Mean nearest-neighbour distance and density of selected crystals of space group I4mm

The following table summarizes calculated mean nearest-neighbour distance and density for 8 crystals of space group I4mm. The calculations employed PBEsol as implemented in GPAW. The mean atomic mass is fixed by the chemical formula and therefore does not depend on the calculations.

```
crystal     mean nearest-neighbour distance (Å)  density (g/cm³)  mean atomic mass (u)
CaMgSnO4                                  1.990              4.5                    35
ZrMoO5                                    1.853              3.3                    38
ZrMoS5                                    2.276              2.4                    50
ZrMoSe5                                   2.397              3.5                    83
LaGa3Rh                                   2.598              7.7                    90
BaAuSi2Ge                                 2.711              7.3                    93
Cu2AuPdSn2                                2.653             10.8                   111
Ba4BiSb                                   3.545              5.7                   147
```

In general, the mean atomic mass is higher where the density is higher, although the relation is not strict. This tendency is not without exceptions. Although CaMgSnO4 has the higher density (4.5 g/cm³ against 2.4 g/cm³ for ZrMoS5), its mean atomic mass of 35 u is lower than that of ZrMoS5, 50 u. The atoms of ZrMoS5 are heavier on average than those of CaMgSnO4, yet ZrMoS5 is less dense. The explanation lies in the space they occupy, since the volume per atom of 34.55 Å³ for ZrMoS5 exceeds the 13.07 Å³ of CaMgSnO4.